Computed degree of spin polarisation near the Fermi level and mean nearest-neighbour distance across a set of crystals that contain tellurium

This table reports the degree of spin polarisation near the Fermi level and mean nearest-neighbour distance of 8 crystals that contain tellurium, calculated with rVV10 using the unnamed code. As for the mean atomic mass, it is fixed by the formula and does not depend on the calculations.

| crystal | degree of spin polarisation (%) | mean atomic mass (u) | mean nearest-neighbour distance (Å) |
|---|---|---|---|
| TiVP2Te6 (C2) | 16.2 | 92.64 | 2.55 |
| TaReTeSe3 (P3m1) | 10.7 | 121.95 | 2.63 |
| ReWTe2Se2 (P3m1) | 37.9 | 130.53 | 2.63 |
| TiTeS (P-6m2) | 23.1 | 69.18 | 2.65 |
| NbFeTe2Se2 (P-6m2) | 13.1 | 93.65 | 2.66 |
| TiCdSnTe4 (R3m) | 58.4 | 112.77 | 2.90 |
| TiHgSnTe4 (R3m) | 53.8 | 125.37 | 2.90 |
| V2Sn2Te5 (P-3m1) | 91.7 | 108.59 | 2.94 |

Across the table, the degree of spin polarisation near the Fermi level ranges from 10.7 % for TaReTeSe3 to 91.7 % for V2Sn2Te5. There is a general tendency for the mean nearest-neighbour distance to be larger where the degree of spin polarisation near the Fermi level is higher. One deviation concerns ReWTe2Se2 and NbFeTe2Se2, where the degree of spin polarisation near the Fermi level is higher for ReWTe2Se2 (37.9 %, compared with 13.1 % for NbFeTe2Se2) but the mean nearest-neighbour distance of ReWTe2Se2 (2.63 Å) is smaller than that of NbFeTe2Se2 (2.66 Å). The 3 crystals that contain tin have a mean degree of spin polarisation near the Fermi level of 68.0 %, compared with 20.2 % for the rest.